This table covers 15 crystals of space group P-6m2. Their formation energy, density and volume per atom were calculated in MACE at the MACE-MPA-0 level. Mean atomic masses come from the chemical formulas, not from the calculations.

```
crystal,formation energy (eV/atom),density (g/cm³),volume per atom (Å³),mean atomic mass (u)
CaMg9FeCo,0.112,2.405,21.50,31.1
Na6SiSe,-0.304,1.913,26.58,30.6
TaNbGaCo3,-0.281,10.924,13.18,86.7
YSc2BiO6,-3.074,5.592,14.37,48.4
Cu6AgPt,-0.034,10.734,13.23,85.5
CrMo3N4,-0.409,8.546,9.62,49.5
Al4AsPO3,-1.147,3.336,14.48,29.1
Nb4N2O,-0.826,7.605,12.96,59.4
NaCa4AsO3,-1.940,2.417,23.38,34.0
Cu6PtIr,0.010,12.469,12.79,96.1
NiRu5,0.057,11.584,13.48,94.0
Mn4Bi3As,0.104,8.901,21.49,115.2
YMn6Ge4Sn2,-0.224,7.560,15.99,72.8
Y2Be3As4,-0.547,4.225,22.03,56.1
NiCu3,0.016,8.868,11.67,62.3
```

On the whole, entries whose density is higher show a smaller volume per atom. NiRu5 runs against this trend: its density is higher than that of CrMo3N4 (11.584 g/cm³ against 8.546 g/cm³), yet its volume per atom, at 13.48 Å³, is larger than the 9.62 Å³ of CrMo3N4. Heavier atoms explain why NiRu5 is denser than CrMo3N4 despite its larger volume per atom. The mean atomic mass is 94.0 u for NiRu5 and 49.5 u for CrMo3N4. Here too the tendency fails, for TaNbGaCo3 and NiCu3. TaNbGaCo3 has the higher density (10.924 g/cm³ against 8.868 g/cm³), and still its volume per atom is larger (13.18 Å³ against 11.67 Å³ for NiCu3). Although the atoms of TaNbGaCo3 take up more room than those of NiCu3, TaNbGaCo3 is denser, because its mean atomic mass is higher: 86.7 u against 62.3 u. The largest volume per atom in the table belongs to Na6SiSe (26.58 Å³), the smallest to CrMo3N4 (9.62 Å³).

Not all of these crystals are necessarily possible to make, since some exist only on paper, and calculations of this kind cannot decide this.